### Computed Young's modulus and Debye temperature for crystals of three elements

The table lists the Young's modulus and Debye temperature of 12 crystals of three elements, calculated with r2SCAN in VASP. The mean atomic mass is not a calculated result but follows directly from the formula.

```
crystal          structure  Young's modulus (GPa)  elastic Debye temperature (K)  mean atomic mass (u)
Cd3Se2S              I-4m2                  43.06                         191.67                 87.87
LaPd2Sn             P4/mmm                  48.16                         166.22                117.61
YTlSe2                R-3m                  63.83                         213.76                112.81
InAlSb2              P-4m2                  68.86                         243.22                 96.33
Al2CdSe4            spinel                  76.83                         283.24                 68.89
In2AsP              Pmn2_1                  81.72                         274.90                 83.88
SrPbO3                Imma                 127.33                         339.94                 68.56
ScWO4                 Cmmm                 243.48                         536.31                 48.80
WSO2                P4/mmm                 249.21                         518.17                 61.97
TiGa3N4              Pm-3m                 305.25                         656.13                 39.13
Sc3InN4             P4/mmm                 350.35                         748.63                 38.21
GeSiO3    cubic perovskite                 359.59                         814.59                 29.74
```

- As a tendency, the Debye temperature is higher for the crystals with a higher Young's modulus.
- LaPd2Sn and Cd3Se2S run against this tendency. The Young's modulus is 48.16 GPa for LaPd2Sn and 43.06 GPa for Cd3Se2S, but the Debye temperature of LaPd2Sn, 166.22 K, is lower than that of Cd3Se2S, 191.67 K.
- The highest Young's modulus belongs to GeSiO3 (359.59 GPa). The lowest belongs to Cd3Se2S (43.06 GPa).
- The mean Young's modulus is 61.24 GPa for the 3 crystals that contain selenium and 203.77 GPa for all others.